Density, isotopically pure lattice thermal conductivity at 300 K and mean nearest-neighbour distance of crystals that contain cadmium

We used GPAW with PBEsol to calculate the density, isotopically pure lattice thermal conductivity at 300 K and mean nearest-neighbour distance of 7 crystals that contain cadmium, and the table summarizes what came out.

<table>
<tr><th>crystal</th><th>structure</th><th>density (g/cm³)</th><th>lattice thermal conductivity at 300 K, single isotopes (W/(m K))</th><th>mean nearest-neighbour distance (Å)</th></tr>
<tr><td>CdZnS2</td><td>P-4m2</td><td>4.613</td><td>16</td><td>2.3798</td></tr>
<tr><td>CdAs2O6</td><td>P-31m</td><td>5.915</td><td>10</td><td>1.9033</td></tr>
<tr><td>CdSe</td><td>zinc blende</td><td>5.675</td><td>9</td><td>2.6298</td></tr>
<tr><td>MgCdSe2</td><td>P-4m2</td><td>4.524</td><td>7</td><td>2.5852</td></tr>
<tr><td>BaCd2As2</td><td>P-3m1</td><td>6.367</td><td>3</td><td>2.8340</td></tr>
<tr><td>SrCd2As2</td><td>P-3m1</td><td>6.146</td><td>3</td><td>2.7922</td></tr>
<tr><td>CaCd2As2</td><td>P-3m1</td><td>5.879</td><td>2</td><td>2.7566</td></tr>
</table>

CdZnS2 stands out with the highest isotopically pure lattice thermal conductivity at 300 K, 16 W/(m K), whereas the lowest value, 2 W/(m K), is found for CaCd2As2. As a rule, though not in every case, the crystals with a larger mean nearest-neighbour distance are those with a lower isotopically pure lattice thermal conductivity at 300 K. BaCd2As2 and CaCd2As2 run against this tendency. Although the mean nearest-neighbour distance of BaCd2As2 is larger, 2.8340 Å as against 2.7566 Å, its isotopically pure lattice thermal conductivity at 300 K (3 W/(m K)) is higher than that of CaCd2As2 (2 W/(m K)). The mean isotopically pure lattice thermal conductivity at 300 K is 4 W/(m K) among the 4 crystals that contain arsenic and 11 W/(m K) among those that do not.